### Table of gap between filled and empty levels and distance to the site's neighbours for point defects in crystals that contain oxygen

The table lists gap between filled and empty levels and distance to the site's neighbours for 15 point defects in crystals that contain oxygen, all calculated with r2SCAN+rVV10 in the unnamed plane-wave code.

```
crystal    crystal structure                      defect  gap between filled and empty levels (eV)  mean distance to neighbours (Å)
ZrSiO4              I4_1/amd   H-doped, cell of 36 atoms                                      0.58                            1.478
ZnO                 wurtzite                    6.25% Al                                      0.00                            1.789
In2Si2O7                C2/m  Ga-doped, cell of 44 atoms                                      0.51                            1.820
CaMo2PbO8                I-4  Ta-doped, cell of 24 atoms                                      0.00                            1.868
InGaZnO4                 R3m  Ge-doped, cell of 28 atoms                                      0.00                            1.868
ZrTiO4                  P2/c   V-doped, cell of 36 atoms                                      1.14                            1.965
Ti3Pb2O8                C2/m  Sb-doped, cell of 26 atoms                                      0.22                            1.994
BiFeO3                   R3c  Cu-doped, cell of 40 atoms                                      0.73                            2.018
MoO3                    Pnma                    12.5% Li                                      0.13                            2.027
Y3TaO7                  Cmcm  Hf-doped, cell of 44 atoms                                      0.00                            2.063
GeO2                  rutile                    12.5% Pb                                      1.76                            2.084
InCuO2                  R-3m  Sn-doped, cell of 28 atoms                                      0.00                            2.103
ZnGa2O4               spinel  Bi-doped, cell of 28 atoms                                      0.00                            2.195
YAlO3                   Pnma                     4.17% P                                      1.05                            2.210
Y2O3                    C2/m  Nb-doped, cell of 30 atoms                                      1.07                            2.298
```

Sorting by distance to the site's neighbours gave no clear order in gap between filled and empty levels. The distance to the site's neighbours was almost equal for V-doped ZrTiO4 and Sb-doped Ti3Pb2O8, at 1.965 Å and 1.994 Å, while the gap between filled and empty levels differed clearly, at 1.14 eV and 0.22 eV.